For 9 films that contain cadmium I calculated the surface energy and band gap with PBEsol in VASP 6.6.1. The results are in the table that follows.

| crystal | crystal structure | film | surface energy (J/m²) | band gap (eV) |
|---|---|---|---|---|
| Mg3Cd(111) | Cu3Au type | 10.2 Å | 0.616 | 0.000 |
| CdO(110) | rock salt | 8.3 Å | 1.362 | 0.000 |
| HgCdTe2(11-20) | P3m1 | 9.2 Å | 0.188 | 1.168 |
| Cd3Hg2Se5(100) | I-4m2 | 8.7 Å | 0.267 | 0.949 |
| CdSe(110) | rock salt | 12.0 Å | 0.550 | 0.000 |
| CdIr4(10-11) | R-3m | 7.1 Å | 2.466 | 0.000 |
| CdSiTeC(11-20) | R3m | 7.8 Å | 0.492 | 0.742 |
| CdNiSn2(10-10) | P-3m1 | 11.0 Å | 0.850 | 0.000 |
| Ba2CdAs2(100) | Cmc2_1 | 4.6 Å | 0.604 | 1.043 |

CdIr4(10-11) has the highest surface energy in the table, at 2.466 J/m², and HgCdTe2(11-20) the lowest surface energy, at 0.188 J/m². Crystals with a higher surface energy tend to have a smaller band gap, though not in every case. I find that Ba2CdAs2(100) and CdSiTeC(11-20) break the tendency. Ba2CdAs2(100) has the higher surface energy (0.604 J/m² to 0.492 J/m²), while its band gap, 1.043 eV, is larger than that of CdSiTeC(11-20), 0.742 eV.